Density of states near the Fermi level and maximum atomic spin moment, computed for point defects in crystals that contain aluminium

Calculations with PBE in SIESTA gave the density of states near the Fermi level and maximum atomic spin moment of 13 point defects in crystals that contain aluminium shown in the table. Structure relaxation was carried out with PBEsol prior to the calculations reported here.

| crystal | crystal structure | defect | DOS within 0.4 eV of the Fermi level (states/eV per atom) | max. spin moment of an atom (μB) |
|---|---|---|---|---|
| Al5NiW2 | P4/mmm | Al-on-W antisite (next to 8 Al and 4 Ni), cell of 32 atoms | 0.4 | 0.001 |
| Al4CoNiPt2 | Amm2 | 25% Cu, +1.5% biaxial strain in the (001) plane | 0.4 | 0.432 |
| Al2CoNi | P4/mmm | Zn-doped, cell of 32 atoms | 0.5 | 0.501 |
| Al4Co2NiAg | Pmmm | 25% Au | 0.4 | 0.657 |
| LaAl2Ru2B | P4/mmm | Mn-doped, cell of 24 atoms | 0.5 | 0.841 |
| Al2CoCu3 | R-3m | 8.33% Pt | 0.7 | 0.911 |
| ZrVAl6 | P4/mmm | Zr vacancy, cell of 31 atoms | 0.5 | 1.690 |
| Al2FeB6 | C2/m | B-on-Al antisite, cell of 27 atoms | 0.3 | 1.979 |
| Mg3AlPt2 | Fd-3m | Fe-doped, cell of 24 atoms | 0.4 | 2.071 |
| Al3FeCo2Ni2 | I4mm | Co-on-Al antisite (site 1 of 3), cell of 32 atoms | 0.6 | 2.747 |
| TaNbAl6 | C2/m | Fe-doped, cell of 24 atoms | 0.3 | 2.854 |
| AlGa5Sb3As3 | R3 | Fe-doped, cell of 24 atoms | 0.2 | 3.054 |
| AlFe2O4 | spinel | Pb-doped, cell of 28 atoms | 0.5 | 3.840 |

In this table, density of states near the Fermi level does not follow maximum atomic spin moment in any clear way. Maximum atomic spin moment: maximum 3.840 μB for Pb-doped AlFe2O4, minimum 0.001 μB for the Al-on-W antisite in Al5NiW2. Mean maximum atomic spin moment: 2.855 μB for the 3 crystals that contain iron, 1.301 μB for the rest.